**Results for crystals of space group I4mm that contain oxygen: density and lattice parameter a**

Calculations with SevenNet-0+D3(BJ) in SevenNet have given us the density and lattice parameter a of 14 crystals of space group I4mm that contain oxygen, which are set out in the table below. Unlike the other columns, the mean atomic mass was not calculated but taken from the formula of each crystal.

| crystal | density (g/cm³) | a (Å) | mean atomic mass (u) |
|---|---|---|---|
| Ca4SbAsO | 3.8 | 4.5811 | 53.28 |
| TiWO5 | 4.2 | 5.1808 | 44.53 |
| MgSnO2 | 4.3 | 3.8368 | 43.75 |
| WSiO5 | 4.6 | 4.9680 | 41.70 |
| HfWO5 | 5.4 | 5.3392 | 63.19 |
| SrLaScO4 | 5.5 | 4.0295 | 47.93 |
| BaSrTi2O6 | 5.5 | 5.5912 | 41.67 |
| ZnSnO2 | 5.6 | 3.8212 | 54.02 |
| BaLaScO4 | 6.0 | 4.0818 | 55.03 |
| CdSnO2 | 6.1 | 3.8810 | 65.78 |
| BaTi2PbO6 | 6.8 | 5.5724 | 53.63 |
| LaScPbO4 | 7.3 | 3.9446 | 65.01 |
| NbAlPb2O6 | 8.5 | 5.5785 | 63.03 |
| ZrGePb2O6 | 8.7 | 5.6657 | 67.42 |

As the mean atomic mass becomes higher, the density generally becomes higher as well, though a few crystals may depart from this pattern. Against this trend, Ca4SbAsO combines a higher mean atomic mass than BaSrTi2O6 (53.28 u versus 41.67 u) with a density that is lower (3.8 g/cm³ versus 5.5 g/cm³).

The lower density of Ca4SbAsO compared with BaSrTi2O6 comes despite its heavier atoms. The explanation lies in the volume per atom, which is 23.5 Å³ for Ca4SbAsO and 12.6 Å³ for BaSrTi2O6, and because density is mass over volume per atom, the extra room outweighs the extra mass. HfWO5 and NbAlPb2O6 have almost the same mean atomic mass (63.19 u and 63.03 u), yet their density differs clearly, at 5.4 g/cm³ and 8.5 g/cm³. The highest density in the table belongs to ZrGePb2O6 (8.7 g/cm³), and the lowest to Ca4SbAsO (3.8 g/cm³).